## The lattice parameter a and lattice parameter b of crystals of space group Cc that contain germanium

The following table contains the lattice parameter a and lattice parameter b of 7 crystals of space group Cc that contain germanium. None of the values are measured. They were obtained from calculations with r2SCAN in the unnamed code.

| crystal | a (Å) | b (Å) |
|---|---|---|
| HfSi3Ge2N8 | 8.050 | 14.1905 |
| NiPd3Ge4 | 7.092 | 11.3454 |
| Ni3PdGe4 | 6.984 | 10.8681 |
| Si3Ge2SnN8 | 8.103 | 14.1125 |
| ZrSi3Ge2N8 | 8.055 | 14.2299 |
| Si3Ge3N8 | 7.998 | 13.8458 |
| Si3GeSn2N8 | 8.336 | 14.3192 |

In general, the lattice parameter b is larger where the lattice parameter a is larger, with some exceptions. A case that does not fit is that of Si3Ge2SnN8 and HfSi3Ge2N8. The lattice parameter a is 8.103 Å for Si3Ge2SnN8 and 8.050 Å for HfSi3Ge2N8, and the lattice parameter b is 14.1125 Å and 14.1905 Å, so the crystal with the larger lattice parameter a here has the smaller lattice parameter b. Among the crystals in the table, Si3GeSn2N8 has the largest lattice parameter b, at 14.3192 Å, and Ni3PdGe4 the smallest, at 10.8681 Å.